## Table: lattice parameter a, band gap and density of crystals of space group P4/nmm that contain fluorine

This table covers 15 crystals of space group P4/nmm that contain fluorine. It shows lattice parameter a, band gap and density. These were computed with PBEsol, using GPAW 26.7.0.

| crystal | a (Å) | band gap (eV) | density (g/cm³) |
|---|---|---|---|
| CaClF | 3.8516 | 5.5 | 3.135 |
| PbBrF | 4.1410 | 2.4 | 7.851 |
| BaCdBiF | 4.6332 | 0.2 | 7.626 |
| BaMnAsF | 4.1452 | 0.5 | 5.791 |
| In2PF | 3.8142 | 0.0 | 5.596 |
| SrCdBiF | 4.4837 | 0.4 | 7.455 |
| SrCdSbF | 4.4211 | 0.7 | 6.182 |
| SrAgSF | 4.0400 | 1.2 | 5.622 |
| CaMnAsF | 3.8990 | 0.2 | 4.811 |
| SrClF | 4.0901 | 5.7 | 4.078 |
| BaCdAsF | 4.3792 | 0.9 | 6.286 |
| BaCdPF | 4.2987 | 1.0 | 5.724 |
| BaZnPF | 4.1075 | 0.4 | 5.296 |
| BaZnAsF | 4.2033 | 0.2 | 5.901 |
| SrCdAsF | 4.2538 | 0.9 | 5.954 |

Sort the crystals by density. The lattice parameter a then mostly rises along the list. So a higher density tends to go with a larger lattice parameter a. The tendency does not hold for PbBrF and SrCdSbF. The density is 7.851 g/cm³ for PbBrF and 6.182 g/cm³ for SrCdSbF. The lattice parameter a is 4.1410 Å for PbBrF and 4.4211 Å for SrCdSbF, so smaller for PbBrF. The same happens with In2PF and SrClF. Here In2PF has a higher density of 5.596 g/cm³, while SrClF has 4.078 g/cm³. Still, the lattice parameter a of In2PF is smaller: 3.8142 Å, compared with 4.0901 Å for SrClF.